Using MACE with MACE-MPA-0, the maximum shift of a host atom, outward shift of the neighbours and defect formation energy were calculated for 9 point defects in crystals that contain indium. The table below shows what came out.

\begin{tabular}{lrrrrr}
\hline
crystal & crystal structure & defect & max. shift of a host atom (Å) & mean outward shift of neighbours (Å) & defect formation energy (eV) \\
\hline
Ga2In3AsP4 & R3m & As-on-P antisite (site 4 of 4), cell of 30 atoms & 0.08 & 0.074 & -0.122 \\
GaIn3Sb2As2 & P-4m2 & Ga-on-In antisite (next to 4 As), cell of 32 atoms & 0.13 & -0.124 & -0.012 \\
Al3InP4 & P-43m & In-on-Al antisite, cell of 32 atoms & 0.14 & 0.143 & 0.909 \\
Ba4Mg2In2Si3Ge & Fmm2 & Ge-on-Mg antisite (next to 1 Ge and 2 Si), cell of 24 atoms & 0.15 & -0.074 & -0.136 \\
AlIn2Cu3O6 & P-3m1 & Cu-on-Al antisite, cell of 48 atoms & 0.15 & 0.141 & 5.381 \\
InP & zinc blende & In-on-P antisite, cell of 32 atoms & 0.16 & 0.164 & 1.252 \\
AlInSbAs & R3m & Sb-on-Al antisite, cell of 28 atoms & 0.22 & 0.213 & 1.444 \\
Ga5InN6 & R3 & N vacancy (site 3 of 4), cell of 23 atoms & 0.31 & -0.116 & 2.577 \\
AlIn3O6 & R3 & O vacancy (site 1 of 2), cell of 39 atoms & 0.47 & -0.069 & 4.237 \\
\hline
\end{tabular}

It is natural to ask whether the outward shift of the neighbours and the defect formation energy are linked. For the crystals in this table, there is no clear sign that they are. The crystal with the largest outward shift of the neighbours is the Sb-on-Al antisite in AlInSbAs (0.213 Å), and the one with the smallest outward shift of the neighbours is the Ga-on-In antisite in GaIn3Sb2As2 (-0.124 Å). The defect energies below assume that atoms are exchanged with the pure elements. The defects themselves are neutral.